## Calculated volume per atom and density of crystals of two elements

The table below lists the calculated volume per atom and density of 7 crystals of two elements, obtained with PBE+D3(BJ) in ABINIT. The mean atomic mass is not a calculated result but follows directly from the chemical formula.

```
crystal    structure  volume per atom (Å³)  mean atomic mass (u)  density (g/cm³)
LiC             Immm                 11.13                  9.48              1.4
NaC             Immm                 17.43                 17.50              1.7
SiC      zinc blende                 10.28                 20.05              3.2
RbF        CsCl type                 19.97                 52.23              4.3
SnS2           Fd-3m                 23.18                 60.94              4.4
SiGe3           P3m1                 22.17                 61.49              4.6
SnSe2           Ibam                 31.45                 92.22              4.9
```

Here the order by density follows the order by mean atomic mass perfectly, with no exceptions. Taken as a group, the 3 crystals that contain carbon show a mean density of 2.1 g/cm³. For the remaining crystals the mean is 4.5 g/cm³. Of all entries, SnSe2 shows the highest density, 4.9 g/cm³, and LiC the lowest, 1.4 g/cm³.